## Calculated mean nearest-neighbour distance, transverse speed of sound, Poisson's ratio and elastic constant C11 of crystals of three elements

The table lists the mean nearest-neighbour distance, transverse speed of sound, Poisson's ratio and elastic constant C11 of 14 crystals of three elements, calculated with PBEsol in the unnamed code.

\begin{tabular}{lrrrr}
\hline
crystal & mean nearest-neighbour distance (Å) & transverse speed of sound (km/s) & Poisson's ratio & C11 (GPa) \\
\hline
AlCu2Mo (P4/mmm) & 2.54 & 3.217 & 0.302 & 273.22 \\
Sc2GaAg (P4/mmm) & 2.91 & 2.557 & 0.314 & 161.32 \\
NaMgP (P4/nmm) & 2.69 & 3.366 & 0.252 & 86.95 \\
TiNbC2 (I4\_1/amd) & 2.17 & 5.816 & 0.202 & 667.43 \\
AlFe6Ge2 (P-62m) & 2.43 & 2.318 & 0.385 & 250.82 \\
Ca6SeS5 (P-62m) & 2.83 & 3.618 & 0.237 & 103.55 \\
BSbO4 (I4\_1/amd) & 1.58 & 4.552 & 0.263 & 418.86 \\
Co2AgW (P4/mmm) & 2.57 & 2.152 & 0.387 & 350.06 \\
ZrTiGe (R3m) & 2.54 & 2.337 & 0.359 & 119.60 \\
PtSbAs (P2\_13) & 2.56 & 2.647 & 0.266 & 275.12 \\
Al2FeRh (Heusler) & 2.52 & 4.063 & 0.256 & 338.81 \\
Cd4TeSe3 (P3m1) & 2.65 & 1.563 & 0.368 & 67.86 \\
Al3CuPt (P3m1) & 2.48 & 3.191 & 0.266 & 220.52 \\
HgZnTe2 (R3m) & 2.68 & 1.596 & 0.326 & 71.10 \\
\hline
\end{tabular}

The largest mean nearest-neighbour distance in the table belongs to Sc2GaAg, at 2.91 Å, and the smallest mean nearest-neighbour distance to BSbO4, at 1.58 Å. Crystals with a larger mean nearest-neighbour distance tend to have a lower elastic constant C11. Co2AgW and Al3CuPt run against this tendency. Co2AgW has the larger mean nearest-neighbour distance of the two (2.57 Å against 2.48 Å), yet its elastic constant C11 is higher (350.06 GPa against 220.52 GPa).